Calculations with PET-OMat-S in UPET 0.3.1 were carried out for 11 crystals that contain tantalum, and the resulting Young's modulus and transverse speed of sound are tabulated below.

| crystal | structure | Young's modulus (GPa) | transverse speed of sound (km/s) |
|---|---|---|---|
| TaNbN2 | Pmm2 | 540.24 | 4.400 |
| TaV4CrO12 | Cmmm | 267.30 | 4.356 |
| Hf2TaW2C5 | C2/m | 432.07 | 3.514 |
| TiTa3B4 | Pm-3m | 319.03 | 3.390 |
| TaVO4 | Pmmm | 209.03 | 3.347 |
| TaMnO4 | C2/m | 152.50 | 3.034 |
| Ta7NbC2N2 | Pm | 274.38 | 2.717 |
| TaAlCoPt | P4mm | 258.44 | 2.715 |
| Ta2SeSN2 | P4mm | 197.68 | 2.704 |
| Ta2W3 | C2/m | 229.71 | 2.179 |
| TaNb2W3 | P1 | 182.57 | 2.122 |

- As a rule, though not without exceptions, the Young's modulus is higher for those crystals whose transverse speed of sound is higher.
- An exception to this is found in TaMnO4 and Ta2W3. The transverse speed of sound of TaMnO4 is higher (3.034 km/s against 2.179 km/s), yet its Young's modulus is lower, at 152.50 GPa compared with 229.71 GPa.
- Although the transverse speed of sound is almost equal for TaNbN2 (4.400 km/s) and TaV4CrO12 (4.356 km/s), a clear difference in Young's modulus is found, 540.24 GPa compared with 267.30 GPa.
- Averaged over the 3 crystals that contain tungsten, the transverse speed of sound comes to 2.605 km/s, against 3.333 km/s for the crystals that do not.
- Of the crystals listed, TaNbN2 has the highest transverse speed of sound (4.400 km/s), while TaNb2W3 has the lowest transverse speed of sound (2.122 km/s).